Computed values for crystals that contain tin: band gaps

For 9 crystals that contain tin, the band gaps were calculated with WC using ABINIT, and the results are collected in the following table. The crystal structures were relaxed beforehand with a different method, PBEsol. Unlike the other columns, the mean atomic mass is not calculated but is fixed by the chemical formula.

\begin{tabular}{lrrr}
\hline
crystal & structure & mean atomic mass (u) & band gap (eV) \\
\hline
TiSi2SnO8 & P3 & 29 & 3.543 \\
Si2SnO6 & C222 & 30 & 3.302 \\
Sr3HfSnO7 & I4mm & 56 & 3.045 \\
HfSnO4 & R-3m & 60 & 2.273 \\
Mg2HfSnO6 & P4/mmm & 44 & 0.890 \\
Sn4Se3S5 & Cm & 73 & 0.486 \\
Si5Sn3 & P-43m & 62 & 0.414 \\
Ta3Sn & Pm-3n & 165 & 0.000 \\
SnTe & rock salt & 123 & 0.000 \\
\hline
\end{tabular}

The mean atomic mass and the band gap tend to move in opposite directions: most crystals with a higher mean atomic mass have a smaller band gap. A case that does not fit is that of Sr3HfSnO7 and Mg2HfSnO6. The mean atomic mass is 56 u for Sr3HfSnO7 and 44 u for Mg2HfSnO6, and the band gap is 3.045 eV and 0.890 eV, so the crystal with the higher mean atomic mass here has the larger band gap. Grouping the table shows a difference in band gap: a mean of 2.611 eV for the 5 crystals that contain oxygen, and 0.225 eV for the rest.